**Crystals that contain nitrogen and their minimum direct gaps**

This table collects calculated minimum direct gaps for 8 crystals that contain nitrogen, obtained with r2SCAN as implemented in GPAW. No calculation is needed for the mean atomic mass, which is determined by the formula.

```
crystal            minimum direct gap (eV)  mean atomic mass (u)
Ge3N2O3 (Cmc2_1)                       1.9                 36.74
BeSiN2 (I-42d)                         4.2                 16.28
Si6Ge3Sn3N16 (P1)                      3.2                 34.52
Ge2SiN4 (P2_1/m)                       3.6                 32.77
BaTaNO2 (P4/mmm)                       0.7                 72.86
KNa2BN2 (I4/mmm)                       2.8                 20.65
Hf3SiGe2N8 (Pm)                        2.5                 58.63
TaNb3N4 (Cm)                           0.8                 64.46
```

- Of all entries, BeSiN2 has the largest minimum direct gap (4.2 eV) and BaTaNO2 the smallest (0.7 eV).
- There is a tendency for the minimum direct gap to be smaller where the mean atomic mass is higher.
- Compared with KNa2BN2, Si6Ge3Sn3N16 has the higher mean atomic mass (34.52 u against 20.65 u), but its minimum direct gap, 3.2 eV, is larger than the 2.8 eV of KNa2BN2.
- Taking only the 4 crystals that contain silicon, the mean minimum direct gap comes to 3.4 eV. The remaining crystals give 1.5 eV.

A calculated result does not mean that a crystal can be made. Some entries here exist only on paper.